### Record of maximum shift of a host atom and outward shift of the neighbours for oxygen vacancies in crystals that contain oxygen

Below: maximum shift of a host atom and outward shift of the neighbours for 11 oxygen vacancies in crystals that contain oxygen, as calculated with SevenNet-0 in SevenNet.

| crystal | crystal structure | defect | max. shift of a host atom (Å) | mean outward shift of neighbours (Å) |
|---|---|---|---|---|
| ScGa3O6 | P-3m1 | O vacancy (next to 1 Ga and 3 Sc), cell of 29 atoms | 0.872 | -0.14 |
| Ta2O5 | Cmmm | O vacancy (site 2 of 3), −1% biaxial strain in the (001) plane, cell of 27 atoms | 0.154 | -0.03 |
| ZrHfSiGeO8 | I-4m2 | O vacancy (next to 1 Ge), cell of 35 atoms | 0.467 | -0.39 |
| SiO2 | P4_2/mnm | O vacancy, +1.5% biaxial strain in the (001) plane, cell of 23 atoms | 0.168 | -0.04 |
| Al2O3 | C2/m | O vacancy (site 1 of 3), cell of 29 atoms | 0.317 | -0.07 |
| WO3 | P4/nmm | O vacancy (next to 2 W), cell of 31 atoms | 0.193 | 0.13 |
| Mg2SiGeO6 | R3 | O vacancy (site 2 of 2), cell of 39 atoms | 0.336 | 0.01 |
| ZrO2 | Pnma | O vacancy (2-fold site), cell of 23 atoms | 0.116 | 0.04 |
| MgZnO2 | P3m1 | O vacancy (site 6 of 6), cell of 35 atoms | 0.163 | -0.12 |
| SiGeO4 | C222_1 | O vacancy (site 2 of 2), cell of 23 atoms | 0.685 | -0.29 |
| ZrHfO4 | P2_1/c | O vacancy (next to 1 Hf and 2 Zr), cell of 35 atoms | 0.129 | 0.09 |

The largest maximum shift of a host atom in the table was found for the O vacancy in ScGa3O6, at 0.872 Å. The smallest maximum shift of a host atom was that of the O vacancy in ZrO2, at 0.116 Å. Crystals with a larger outward shift of the neighbours mostly had a smaller maximum shift of a host atom. Against this tendency, the maximum shift of a host atom of the O vacancy in Mg2SiGeO6 (0.336 Å) was larger than that of the O vacancy in MgZnO2 (0.163 Å), even though the O vacancy in Mg2SiGeO6 had the larger outward shift of the neighbours (0.01 Å against -0.12 Å). Averaged over the 3 crystals that contain germanium, the maximum shift of a host atom was 0.496 Å, against 0.264 Å for the rest.